The table below lists the minimum optical phonon frequency, longitudinal speed of sound and effective electron mass of 7 crystals of space group R32. All values were calculated with r2SCAN in the unnamed plane-wave code.

\begin{tabular}{lrrr}
\hline
crystal & min. optical phonon at Γ (cm⁻¹) & longitudinal speed of sound (km/s) & electron mass (mₑ) \\
\hline
YGaO3 & 129.5 & 6.885 & 0.385 \\
YAlO3 & 124.5 & 7.863 & 0.555 \\
YInO3 & 138.0 & 6.356 & 0.348 \\
ScAlO3 & 212.0 & 9.644 & 2.015 \\
ScGaO3 & 174.7 & 8.061 & 0.499 \\
ZnSnO3 & 96.0 & 6.203 & 0.220 \\
YTlO3 & 103.1 & 5.052 & 0.293 \\
\hline
\end{tabular}

Looking at the longitudinal speed of sound column, ScAlO3 comes out on top with 9.644 km/s and YTlO3 at the bottom with 5.052 km/s. In this table, a larger effective electron mass mostly goes along with a higher longitudinal speed of sound. This does not hold for YAlO3 and ScGaO3. Although YAlO3 has the larger effective electron mass of the two (0.555 mₑ against 0.499 mₑ), its longitudinal speed of sound is lower, at 7.863 km/s against 8.061 km/s. The 4 crystals that contain yttrium have a mean longitudinal speed of sound of 6.539 km/s, against 7.969 km/s for the rest. The series YAlO3 7.863 km/s, YGaO3 6.885 km/s, YInO3 6.356 km/s, YTlO3 5.052 km/s differs only in one element, taken further down the same group each time. Along it, the longitudinal speed of sound decreases at every step.